# Crystals of space group R-3m: volume per atom, density and lattice parameter c

All values in this table were calculated with RPBE, using the unnamed code. It covers the volume per atom, density and lattice parameter c of 7 crystals of space group R-3m.

| crystal | volume per atom (Å³) | density (g/cm³) | c (Å) |
|---|---|---|---|
| LiAlO2 | 8.52 | 3.211 | 14.55 |
| V2CN | 9.05 | 5.867 | 14.44 |
| Ti2CN | 10.05 | 5.027 | 14.98 |
| Zr2CN | 12.80 | 6.760 | 16.22 |
| CoMo | 13.65 | 9.424 | 13.05 |
| Sb | 33.33 | 6.066 | 11.94 |
| Bi | 39.04 | 8.889 | 12.79 |

In most cases, the crystals with the higher density also showed the larger volume per atom. The trend did not hold for V2CN compared with Ti2CN. Although V2CN had the higher density (5.867 g/cm³ versus 5.027 g/cm³), its volume per atom (9.05 Å³) was smaller than that of Ti2CN (10.05 Å³). Density is the mean atomic mass divided by the volume per atom. When the mass was expressed in u and the volume in Å³, multiplying by 1.6605 gave g/cm³. The density ranged from 3.211 g/cm³ for LiAlO2 to 9.424 g/cm³ for CoMo.